### Table of density, Debye temperature and Young's modulus for crystals that contain barium

This table gives the density, Debye temperature and Young's modulus of 6 crystals that contain barium as calculated with rigid-ion Morse in LAMMPS.

```
crystal            structure  density (g/cm³)  elastic Debye temperature (K)  Young's modulus (GPa)
BaSrZrSnO6              Pmm2            6.221                         538.39                  242.6
BaSnO3      cubic perovskite            7.191                         490.69                  230.7
BaGeO3                  R-3m            6.504                         458.16                  176.8
Ba3SrCa2O6             P-62m            5.328                         319.48                   86.3
BaSrO2                 P-6m2            5.636                         292.07                   79.8
Ba2SiGeO6               P2_1            4.586                         260.75                   48.1
```

If the rows are arranged by Young's modulus, they are at the same time arranged by Debye temperature. Of all crystals in the table, BaSrZrSnO6 has the highest Young's modulus, at 242.6 GPa, and Ba2SiGeO6 the lowest, at 48.1 GPa.